Crystals of space group Pmmm that contain platinum, calculated formation energy and lattice parameter a

In the table below, 7 crystals of space group Pmmm that contain platinum are listed together with their formation energy and lattice parameter a, which were calculated with PET-OMat-S using UPET 0.3.1.

```
crystal        formation energy (eV/atom)  a (Å)
Ni3Pt                             -0.0456  2.633
MnCoNi5Pt                         -0.0712  3.623
Co2Ni3Pt3                         -0.0722  3.654
MnCoNi2Pd2Pt2                     -0.1339  3.674
FeCoNiPt                          -0.1516  3.629
MnNiPdPt                          -0.2517  3.698
Mn2Ni3Pt3                         -0.2801  3.702
```

A larger lattice parameter a tends to go with a lower formation energy in this table. An exception is found in Co2Ni3Pt3 and FeCoNiPt: Co2Ni3Pt3 has the larger lattice parameter a of the two (3.654 Å against 3.629 Å), yet its formation energy is higher than that of FeCoNiPt (-0.0722 eV/atom against -0.1516 eV/atom). The largest lattice parameter a in the table is found for Mn2Ni3Pt3 (3.702 Å), the smallest for Ni3Pt (2.633 Å).